### Table of gap between filled and empty levels and maximum atomic spin moment for point defects in crystals that contain oxygen

For 8 point defects in crystals that contain oxygen, the table gives the gap between filled and empty levels and maximum atomic spin moment as calculated with DD-RSH-CAM. The calculations were run in the unnamed plane-wave code. Before these calculations, the structures had been relaxed with a different method, r2SCAN.

```
crystal	crystal structure	defect	gap between filled and empty levels (eV)	max. spin moment of an atom (μB)
HfNb3O6	R-3	La-doped, cell of 40 atoms	1.01	0.176
ScNbO4	P2/c	Ca-doped, cell of 24 atoms	1.50	0.484
LaGaO3	R-3c	Pb-doped, cell of 40 atoms	1.77	0.229
TiZnO3	R-3	In-doped, cell of 40 atoms	2.22	0.704
ScZn3GaO6	R3m	Zn vacancy (site 3 of 3), cell of 32 atoms	2.30	0.829
Cd2SnO4	Pbam	Ag-doped, cell of 28 atoms	3.16	0.543
LaAlO3	R-3c	Cu-doped, cell of 70 atoms	5.03	1.410
SrSnO3	Imma	V-doped, cell of 30 atoms	5.51	0.893
```

Of the crystals in the table, Cu-doped LaAlO3 has the largest maximum atomic spin moment, at 1.410 μB, and La-doped HfNb3O6 has the smallest, at 0.176 μB. Across most of the table, the crystals with a larger maximum atomic spin moment are also the ones with a larger gap between filled and empty levels. This does not hold for Ca-doped ScNbO4 and Pb-doped LaGaO3. Although Ca-doped ScNbO4 has the larger maximum atomic spin moment of the two (0.484 μB against 0.229 μB), its gap between filled and empty levels is smaller, at 1.50 eV against 1.77 eV.